# Survey of electron affinity and ionisation energy across films with (010) faces

The table lists 7 films with (010) faces with their electron affinity and ionisation energy. All values were calculated with PBEsol in VASP.

\begin{tabular}{lrrrr}
\hline
crystal & crystal structure & film & electron affinity (eV) & ionisation energy (eV) \\
\hline
BaAg2SnSe4(010) & I222 & 11.1 Å & 4.17 & 5.106 \\
Ge2SnTe2Se(010) & Cm & 6.3 Å & 4.33 & 4.608 \\
ZnCdSnO4(010) & – & 10 Å, Zn at the surface & 5.74 & 6.769 \\
GaAuO3(010) & Cc & 6.3 Å & 5.02 & 6.541 \\
Ga4Sb3As(010) & Cm & 4.3 Å & 3.89 & 4.918 \\
ScAlGaN3(010) & Imm2 & 6.5 Å & 2.68 & 4.532 \\
AlGaB2N4(010) & Cm & 5.7 Å & 2.94 & 5.413 \\
\hline
\end{tabular}

Of all entries, ZnCdSnO4(010) has the largest electron affinity (5.74 eV). At the other end stands ScAlGaN3(010), with 2.68 eV. Crystals with a higher ionisation energy tend to have a larger electron affinity as well. The rule is not strict. Compare AlGaB2N4(010) and Ge2SnTe2Se(010). The ionisation energy of AlGaB2N4(010) is higher, at 5.413 eV against 4.608 eV. Yet its electron affinity is smaller: 2.94 eV against 4.33 eV. Take Ge2SnTe2Se(010), with an ionisation energy of 4.608 eV, and ScAlGaN3(010), with 4.532 eV. The two are close. The electron affinity, at 4.33 eV and 2.68 eV, is not. The mean electron affinity is 4.75 eV among the 3 crystals that contain tin. It is 3.63 eV among all other entries.